# Calculated Young's modulus, density, minimum direct gap and bulk modulus for crystals of space group I-4m2

This table covers 8 crystals of space group I-4m2. For each, the Young's modulus, density, minimum direct gap and bulk modulus were computed with LDA. SIESTA 5.4.2 was used.

```
crystal     Young's modulus (GPa)  density (g/cm³)  minimum direct gap (eV)  bulk modulus (GPa)
Be5SeS4                     170.5             2.95                     2.82                 103
MgScS2I                      30.3             3.39                     1.99                  60
Al2CuAsS2                    96.2             3.69                     1.01                  88
MgZn2SeS2                    65.5             3.98                     2.14                  78
Al2CuAsSe2                   83.5             4.51                     0.80                  78
Al2InSb3                     71.5             4.88                     0.92                  54
Al2CuAsTe2                   78.5             4.94                     0.92                  68
Cd3Te2Se                     39.5             5.96                     0.55                  52
```

Crystals with a higher Young's modulus mostly have a higher bulk modulus as well. This is a tendency, not a strict rule. Al2CuAsTe2 is an exception. Its Young's modulus is higher than that of MgZn2SeS2 (78.5 GPa against 65.5 GPa). Yet its bulk modulus, 68 GPa, is lower than that of MgZn2SeS2, 78 GPa.